Computed mean nearest-neighbour distance and density for a set of crystals of space group Pm-3m

For 12 crystals of space group Pm-3m, the mean nearest-neighbour distance and density were calculated with SCAN in VASP and are given in the table.

| crystal | mean nearest-neighbour distance (Å) | density (g/cm³) |
|---|---|---|
| Ta4CN3 | 2.200 | 15.163 |
| Co3NiSi8 | 2.296 | 5.101 |
| Zr4CN3 | 2.307 | 7.085 |
| ScIn3N4 | 2.309 | 7.507 |
| ScCd3C | 2.498 | 6.666 |
| Ga3AlAs4 | 2.652 | 5.962 |
| As | 2.695 | 6.354 |
| Sr3BiN | 2.829 | 5.657 |
| Ca3PCl3 | 2.834 | 2.349 |
| ThSc3As4 | 2.835 | 6.074 |
| Ca3AsCl3 | 2.864 | 2.664 |
| Ca3SbCl3 | 2.968 | 2.766 |

Of all entries, Ca3SbCl3 has the largest mean nearest-neighbour distance, at 2.968 Å, and Ta4CN3 the smallest, at 2.200 Å. Mean nearest-neighbour distance and density tend to move in opposite directions in this table. As and Co3NiSi8 do not fit. The mean nearest-neighbour distance is larger for As (2.695 Å against 2.296 Å), while the density of As is higher (6.354 g/cm³ against 5.101 g/cm³).